**Worked example: change in volume per atom, distance to the site's neighbours and substitution energy for point defects in crystals that contain sulfur**

The change in volume per atom, distance to the site's neighbours and substitution energy of 6 point defects in crystals that contain sulfur are given below. These values come from calculations with PBE+D3(BJ) in the unnamed code.

| crystal | crystal structure | defect | change in volume (%) | mean distance to neighbours (Å) | substitution energy (eV) |
|---|---|---|---|---|---|
| MoS2 | P6_3/mmc | Fe-doped, +0.75% biaxial strain in the (0001) plane, cell of 24 atoms | -0.54 | 2.331 | 2.8 |
| Nb2WMoS8 | Pmm2 | P-doped, cell of 24 atoms | -0.67 | 2.439 | 1.9 |
| Mo4TeSe4S3 | Cm | Sb-doped, cell of 24 atoms | 0.98 | 2.760 | 1.9 |
| PdS2 | Pbca | Au-doped, cell of 24 atoms | 0.92 | 2.444 | 1.2 |
| TiPdMoS6 | Cm | Se-doped, cell of 27 atoms | 0.82 | 2.626 | 0.3 |
| VMoS4 | P-6m2 | Sc-doped, cell of 24 atoms | 2.69 | 2.477 | -0.1 |

There is a general trend between the distance to the site's neighbours and the change in volume per atom. It is not strict, but a larger distance to the site's neighbours mostly means a larger change in volume per atom. P-doped Nb2WMoS8 and Fe-doped MoS2 run against this tendency. Although P-doped Nb2WMoS8 has the larger distance to the site's neighbours (2.439 Å, compared with 2.331 Å for Fe-doped MoS2), its change in volume per atom of -0.67 % is smaller than the -0.54 % of Fe-doped MoS2. For P-doped Nb2WMoS8 and Au-doped PdS2, the distance to the site's neighbours is almost the same, at 2.439 Å and 2.444 Å. The change in volume per atom is clearly different. It is -0.67 % for P-doped Nb2WMoS8 and 0.92 % for Au-doped PdS2. Every defect in this exercise is neutral. The defect energies are taken relative to the pure elements.